# Fermi velocity and density of states near the Fermi level of crystals that contain niobium

The table below gives the Fermi velocity and density of states near the Fermi level of 14 crystals that contain niobium, calculated with LDA (VWN) in FLEUR. Structural relaxation was carried out separately, with PBEsol, before the present calculations were run. The mean atomic mass listed here requires no calculation beyond averaging the atomic masses in the formula.

| crystal | mean Fermi velocity (×10⁵ m/s) | DOS within 0.2 eV of the Fermi level (states/eV per atom) | mean atomic mass (u) |
|---|---|---|---|
| NbAl2Co (I-4m2) | 2.64 | 0.76 | 51.5 |
| TiNb2Al (P4/mmm) | 2.69 | 1.01 | 65.2 |
| NbAl2Ni (I-4m2) | 2.91 | 0.84 | 51.4 |
| NbAlCoRu (P4mm) | 2.94 | 0.71 | 70.0 |
| NbCo2Rh (P4/mmm) | 3.16 | 0.87 | 78.4 |
| TaNbN2 (P3m1) | 3.30 | 0.25 | 75.5 |
| TiNbN2 (P-6m2) | 3.73 | 0.45 | 42.2 |
| TaNbCN (P3m1) | 3.76 | 0.61 | 75.0 |
| NbCu (CsCl type) | 4.21 | 0.68 | 78.2 |
| NbMoN2 (Pmm2) | 4.60 | 0.39 | 54.2 |
| ZrNbSi2 (Pmmm) | 5.13 | 0.57 | 60.1 |
| TiNbCN (R3m) | 6.39 | 0.34 | 41.7 |
| NbW2Mo (Cmm2) | 7.33 | 0.43 | 139.1 |
| NbN (rock salt) | 8.43 | 0.48 | 53.5 |

On balance, a higher density of states near the Fermi level goes with a lower Fermi velocity in this set. An exception is ZrNbSi2 compared with TaNbN2: although the density of states near the Fermi level of ZrNbSi2 is higher (0.57 states/eV per atom against 0.25 states/eV per atom), its Fermi velocity is higher (5.13 ×10⁵ m/s against 3.30 ×10⁵ m/s). The highest density of states near the Fermi level in the table belongs to TiNb2Al (1.01 states/eV per atom). The lowest density of states near the Fermi level belongs to TaNbN2 (0.25 states/eV per atom).